This table holds calculated mean nearest-neighbour distance and density for 11 crystals of space group P4/mmm. The method was MACE-MPA-0, and the program was MACE 0.3.16.

| crystal | mean nearest-neighbour distance (Å) | density (g/cm³) |
|---|---|---|
| Ag6AuPd | 2.9009 | 11.226 |
| Cu3Pd | 2.6318 | 9.546 |
| Nb2CN | 2.2265 | 7.899 |
| Ba2LaTaCu2O8 | 2.1654 | 7.142 |
| GaCuO2 | 2.0241 | 6.551 |
| BaSr2Ge3O9 | 2.0962 | 6.315 |
| Ga2PN | 2.3478 | 5.744 |
| Ba2ZnCuO4 | 2.0909 | 5.364 |
| MoTeO6 | 1.9152 | 4.709 |
| LiTiO2 | 2.0122 | 3.999 |
| LiMg6FeO8 | 2.0621 | 3.584 |

In most cases, where the density is higher, the mean nearest-neighbour distance is larger. Compare Ba2LaTaCu2O8 and Ga2PN. Ba2LaTaCu2O8 has the higher density, 7.142 g/cm³ against 5.744 g/cm³. Its mean nearest-neighbour distance, 2.1654 Å, is still smaller than the 2.3478 Å of Ga2PN.